# Crystals that contain oxygen: effective electron mass, band gap and effective hole mass

For this part of the report, 8 crystals that contain oxygen were calculated with PBE in CP2K 2026.2, and their effective electron mass, band gap and effective hole mass are given in the table. The mean atomic mass was not calculated in the runs. It was worked out from the chemical formula. Calculations with PBE usually give band gaps below the measured values.

```
crystal,structure,electron mass (mₑ),band gap (eV),mean atomic mass (u),hole mass (mₑ)
Ca2Br2O,Cmmm,0.34,3.268,51.19,1.08
Lu3ScAl2Ga2O12,R3,0.42,4.082,47.76,3.15
NbInO4,Cmmm,0.58,1.878,45.29,2.02
TiGe2SnO6,Amm2,0.64,1.265,40.78,0.90
MgGeSn2O6,R3,0.83,1.783,43.03,1.95
Ba3Ta2CdO9,P-3m1,0.94,3.491,68.69,1.31
Li2NbCo3O8,R-3m,1.34,0.857,29.40,2.75
LaScTa2O8,C2,1.35,3.627,56.15,2.35
```

When the crystals were compared, those with a larger band gap mostly also had a higher mean atomic mass. An exception to this was Lu3ScAl2Ga2O12: its band gap (4.082 eV) was larger than that of Ba3Ta2CdO9 (3.491 eV), but its mean atomic mass (47.76 u) was lower than that of Ba3Ta2CdO9 (68.69 u).